What follows are the calculated lattice parameter a and formation energy of 12 crystals of space group I4/mmm. The method was LDA, and the program was ABINIT.

```
crystal   a (Å)  formation energy (eV/atom)
Al4Cu     2.792                       -0.08
HfTi2C3   3.102                       -0.94
HfTa2C3   3.150                       -0.85
HfPd2     3.342                       -0.86
ZrPd2     3.389                       -0.78
LiCl      3.408                       -1.97
Ni2Si     3.581                       -0.46
Au2Sn     3.673                       -0.10
CaMo2As2  3.770                       -0.44
CaFe2As2  3.889                       -0.67
CaNi2As2  3.981                       -0.75
CaPd2As2  4.232                       -0.78
```

Sorting the crystals by formation energy does not sort them by lattice parameter a in any recognisable way. The lattice parameter a is largest for CaPd2As2 (4.232 Å) and smallest for Al4Cu (2.792 Å).